### Crystals of the Cu3Au type: lattice parameter a, Poisson's ratio and shear modulus

We calculated the lattice parameter a, Poisson's ratio and shear modulus for 18 crystals of the Cu3Au type with LDA in VASP 6.6.1, and the results are listed below.

| crystal | a (Å) | Poisson's ratio | shear modulus (GPa) |
|---|---|---|---|
| Ni3Si | 3.433 | 0.2937 | 123.2 |
| TiZn3 | 3.811 | 0.3127 | 54.1 |
| VZn3 | 3.722 | 0.2722 | 80.5 |
| FeCo3 | 3.387 | 0.1721 | 157.1 |
| LaGe3 | 4.354 | 0.2594 | 47.6 |
| YSn3 | 4.603 | 0.3535 | 22.8 |
| Fe3Au | 3.661 | 0.2865 | 84.1 |
| Pt3Pb | 4.048 | 0.3871 | 54.2 |
| GaPt3 | 3.871 | 0.3357 | 98.1 |
| Ag3Hg | 4.083 | 0.3895 | 30.5 |
| Ag3Sn | 4.126 | 0.3855 | 28.7 |
| Ag3Au | 4.013 | 0.3829 | 38.7 |
| HfAl3 | 4.024 | 0.2419 | 72.4 |
| ZnPt3 | 3.856 | 0.3541 | 85.2 |
| La3Y | 5.030 | 0.2484 | 20.9 |
| Fe3Ag | 3.633 | 0.2731 | 81.1 |
| HfZn3 | 3.930 | 0.3145 | 53.6 |
| LaSn3 | 4.698 | 0.2833 | 34.7 |

The largest lattice parameter a belongs to La3Y (5.030 Å), and the smallest to FeCo3 (3.387 Å). There is a tendency here: a higher shear modulus usually goes along with a smaller lattice parameter a. GaPt3 and VZn3 go against this. With 98.1 GPa, GaPt3 has the higher shear modulus (for VZn3 it is 80.5 GPa), but the lattice parameter a of GaPt3, 3.871 Å, is larger than that of VZn3, 3.722 Å.